The rows hold 8 crystals that contain selenium. Their densities of states near the Fermi level are calculated values, obtained with LDA in PySCF 2.15.1. r2SCAN was used for the relaxation that preceded these calculations. The mean atomic mass is not a calculated result. It follows from the formula.

<table>
<tr><th>crystal</th><th>structure</th><th>DOS within 0.2 eV of the Fermi level (states/eV per atom)</th><th>mean atomic mass (u)</th></tr>
<tr><td>Cd2SeS</td><td>P4/nmm</td><td>0.24</td><td>84.0</td></tr>
<tr><td>BaTiSe3</td><td>cubic perovskite</td><td>0.39</td><td>84.4</td></tr>
<tr><td>Cd2TeSe</td><td>P4/nmm</td><td>0.40</td><td>107.8</td></tr>
<tr><td>PdTeSe</td><td>P3m1</td><td>0.43</td><td>104.3</td></tr>
<tr><td>Pd4Se</td><td>P-42_1c</td><td>0.47</td><td>100.9</td></tr>
<tr><td>HgSe</td><td>P6_3/mmc</td><td>0.50</td><td>139.8</td></tr>
<tr><td>HgSe</td><td>rock salt</td><td>0.54</td><td>139.8</td></tr>
<tr><td>Li2NbSe2</td><td>P-4m2</td><td>0.74</td><td>52.9</td></tr>
</table>

No crystal in the table exceeds Li2NbSe2 in density of states near the Fermi level, at 0.74 states/eV per atom. None falls below Cd2SeS, at 0.24 states/eV per atom. Density of states near the Fermi level and mean atomic mass show no clear relation in this table.